The table below lists the band gap, ionisation energy and electron affinity of 7 films that contain tin, all calculated with PBE in VASP 6.6.1. The atomic positions and cell shapes come from an earlier relaxation with r2SCAN.

| crystal | crystal structure | film | band gap (eV) | ionisation energy (eV) | electron affinity (eV) |
|---|---|---|---|---|---|
| Si5Sn(010) | Imm2 | 17.8 Å, H-capped | 0.53 | 4.26 | 3.7 |
| GeSnTeSe(11-20) | R3m | 8.4 Å | 0.79 | 4.76 | 4.0 |
| SiSn(10-10) | wurtzite | 7.3 Å, H-capped | 1.00 | 4.59 | 3.6 |
| SnPb2Se3(100) | Immm | 4.3 Å | 1.38 | 4.68 | 3.3 |
| Si2Ge3Sn(100) | I-4m2 | 4.1 Å, H-capped | 1.40 | 4.62 | 3.2 |
| SnPbO3(110) | Cmcm | 12.4 Å | 1.77 | 5.39 | 3.6 |
| Si3Ge2Sn(11-20) | P3m1 | 4.0 Å, H-capped | 2.05 | 4.98 | 2.9 |

Si3Ge2Sn(11-20) has the largest band gap in the table, at 2.05 eV, and Si5Sn(010) the smallest, at 0.53 eV. Here electron affinity and band gap pull in opposite directions. Where the electron affinity is larger, the band gap is usually smaller. The trend does not hold for SnPbO3(110) and SnPb2Se3(100). With 3.6 eV against 3.3 eV, SnPbO3(110) is the one whose electron affinity is larger, but its band gap is larger (1.77 eV against 1.38 eV).